**Formation energy and volume per atom of crystals of space group Pm-3m**

Calculated with r2SCAN in VASP 6.6.1, the formation energy and volume per atom of 7 crystals of space group Pm-3m are summarized in the following table. The mean atomic mass is not a calculated quantity but follows directly from the chemical formula.

```json
[
  {"crystal": "CaC6", "formation energy (eV/atom)": 1.990, "mean atomic mass (u)": 16, "volume per atom (Å³)": 9.0},
  {"crystal": "GaIn3Sb4", "formation energy (eV/atom)": 0.005, "mean atomic mass (u)": 113, "volume per atom (Å³)": 27.2},
  {"crystal": "Cu3AgBr4", "formation energy (eV/atom)": -0.310, "mean atomic mass (u)": 77, "volume per atom (Å³)": 20.6},
  {"crystal": "Cd4TeS3", "formation energy (eV/atom)": -0.550, "mean atomic mass (u)": 84, "volume per atom (Å³)": 22.5},
  {"crystal": "SnPb3Se4", "formation energy (eV/atom)": -0.602, "mean atomic mass (u)": 132, "volume per atom (Å³)": 29.0},
  {"crystal": "Y3InC", "formation energy (eV/atom)": -0.744, "mean atomic mass (u)": 79, "volume per atom (Å³)": 23.8},
  {"crystal": "Ca3GaO", "formation energy (eV/atom)": -1.522, "mean atomic mass (u)": 41, "volume per atom (Å³)": 21.9}
]
```

At 29.0 Å³, the volume per atom of SnPb3Se4 is the largest in the table. That of CaC6, 9.0 Å³, is the smallest. There is a clear tendency for the volume per atom to be larger in crystals whose mean atomic mass is higher. One departure from this trend involves Cu3AgBr4 and Ca3GaO: although the mean atomic mass of Cu3AgBr4 is higher (77 u versus 41 u), its volume per atom, 20.6 Å³, is smaller than that of Ca3GaO, 21.9 Å³.